## Computed values: elastic constant C11, elastic constant C13, estimated Vickers hardness and transverse speed of sound of crystals that contain indium

In this example, SevenNet 0.13.0 and SevenNet-l3i5+D3(BJ) were used to calculate the elastic constant C11, elastic constant C13, estimated Vickers hardness and transverse speed of sound for 10 crystals that contain indium, and the results are collected in the table below.

```
crystal,structure,C11 (GPa),C13 (GPa),estimated Vickers hardness (GPa),transverse speed of sound (km/s)
GaIn4P5,I-4,103,43.19,5,2.748
Ga3In2As4N,R3m,88,39.01,3,1.999
AlInP2,I-42d,101,53.46,5,3.088
InAs,wurtzite,84,37.13,3,1.942
AlInAs2,I-42d,83,47.96,4,2.322
InAlSb2,I-42d,61,41.92,2,1.711
Ga3In2N5,R3m,263,84.83,10,3.211
In2AsP,P-4m2,101,45.77,4,2.331
Ga3In2SbAs4,R3m,86,38.88,3,2.009
GaIn4N5,I-4,197,121.30,8,2.820
```

Among these crystals, Ga3In2N5 has the highest elastic constant C11 (263 GPa). The lowest value, 61 GPa, is found for InAlSb2. As a general pattern, the estimated Vickers hardness tends to be higher where the elastic constant C11 is higher. Some crystals may not follow it.

Not every pair follows it. Compare Ga3In2As4N and AlInAs2: the elastic constant C11 of Ga3In2As4N is 88 GPa, that of AlInAs2 is 83 GPa, but for the estimated Vickers hardness we find 3 GPa for Ga3In2As4N and 4 GPa for AlInAs2, so the estimated Vickers hardness of Ga3In2As4N is lower. If we average separately, the 3 crystals that contain nitrogen reach a mean elastic constant C11 of 183 GPa, and the rest reach 88 GPa.